**Calculated bulk modulus and formation energy of crystals that contain tungsten**

The table lists bulk modulus and formation energy for 10 crystals that contain tungsten, calculated with PET-OMAD-S in UPET 0.3.1.

```
crystal           bulk modulus (GPa)  formation energy (eV/atom)
TaW7 (Pm-3)                      286                        0.11
WSiSn (Cm)                       173                        0.08
NbW (CsCl type)                  216                       -0.02
TaWAs4 (Cmmm)                    151                       -0.03
AlPtW6 (Pm-3)                    276                       -0.07
TaWGe4 (Cmmm)                    168                       -0.13
TaWSi2Ge2 (C2/m)                 181                       -0.28
W4Si7Ge (Imm2)                   211                       -0.38
W2MoSi6 (Immm)                   210                       -0.50
NbAlWN3 (P-62c)                  287                       -0.85
```

The formation energy does not follow the bulk modulus in any clear way. Bulk modulus ranges from 151 GPa for TaWAs4 to 287 GPa for NbAlWN3.